# The shear modulus, mean nearest-neighbour distance and Poisson's ratio of crystals that contain molybdenum

Calculations with SevenNet-0+D3(BJ) in SevenNet 0.13.0 supplied the shear modulus, mean nearest-neighbour distance and Poisson's ratio of the 10 crystals that contain molybdenum shown in the table.

```
crystal,structure,shear modulus (GPa),mean nearest-neighbour distance (Å),Poisson's ratio
WMoTe4,Cm,17.47,2.7159,0.3422
WMoSe2S2,P-6m2,22.35,2.4731,0.3318
Mo4Te3Se5,Pm,16.66,2.5703,0.3557
Mo4TeSe7,Pm,16.77,2.5458,0.3675
WMo3S8,Pmm2,32.98,2.4038,0.3004
WMo3Se2S6,Imm2,26.73,2.4257,0.2993
Mo2TeSe3,P-3m1,18.42,2.5687,0.3592
Mo2TeS3,Imm2,16.73,2.4509,0.3695
Mo2TeSeS2,Pm,16.08,2.4734,0.3679
W2MoSe3S3,Cm,22.68,2.4424,0.3307
```

The Poisson's ratio is highest for Mo2TeS3, with 0.3695, and lowest for WMo3Se2S6, with 0.2993. Crystals with a higher shear modulus generally have a lower Poisson's ratio. One departure from the trend concerns Mo4TeSe7 and Mo4Te3Se5. The shear modulus is 16.77 GPa for Mo4TeSe7 and 16.66 GPa for Mo4Te3Se5, while the Poisson's ratio is 0.3675 and 0.3557 respectively, so the Poisson's ratio of Mo4TeSe7 is higher. The 6 crystals that contain tellurium have a mean Poisson's ratio of 0.3603. For the others, the mean is 0.3155.